Gap between filled and empty levels and outward shift of the neighbours of point defects in crystals that contain oxygen

Calculated with PBEsol in VASP: gap between filled and empty levels and outward shift of the neighbours for 13 point defects in crystals that contain oxygen.

```
crystal    crystal structure                                                     defect  gap between filled and empty levels (eV)  mean outward shift of neighbours (Å)
Ba2ZrSnO6              Fm-3m                        Zr-on-Ba antisite, cell of 40 atoms                                      0.00                                -0.051
Mg3Zn2O5                R-3m                 Mg vacancy (site 2 of 2), cell of 39 atoms                                      0.00                                 0.131
MgCr2O4               spinel                               Mg vacancy, cell of 27 atoms                                      0.00                                 0.131
AlInCdO4                Imma                               Al vacancy, cell of 27 atoms                                      0.00                                 0.340
ZnCdSiO4          I2_12_12_1                        Si-on-Cd antisite, cell of 28 atoms                                      0.58                                -0.400
GaAgO2                  R-3m                        Ga-on-Ag antisite, cell of 28 atoms                                      0.79                                 0.047
MgZn4O5                  R3m                  O vacancy (site 3 of 5), cell of 29 atoms                                      0.86                                -0.127
Ba2TiPbO6              Fm-3m                                O vacancy, cell of 29 atoms                                      0.88                                -0.137
CaSnO3                   R-3                        Sn-on-Ca antisite, cell of 30 atoms                                      1.32                                 0.079
SiGe2SnO8               Cmmm  O vacancy (next to 1 Ge, 1 Si and 1 Sn), cell of 23 atoms                                      1.74                                -0.063
AlGa3O6                   Cm          Al-on-Ga antisite (site 1 of 3), cell of 30 atoms                                      2.72                                -0.058
LaGaO3                  R-3c                        La-on-Ga antisite, cell of 30 atoms                                      3.71                                 0.223
LaAlO3                  R-3c                        La-on-Al antisite, cell of 40 atoms                                      4.29                                 0.262
```

Sorting by outward shift of the neighbours gives no clear trend in gap between filled and empty levels. The Al vacancy in AlInCdO4 has the largest outward shift of the neighbours at 0.340 Å. The Si-on-Cd antisite in ZnCdSiO4 has the smallest outward shift of the neighbours at -0.400 Å. Mean outward shift of the neighbours: -0.132 Å for the 3 crystals that contain zinc, 0.077 Å for the others.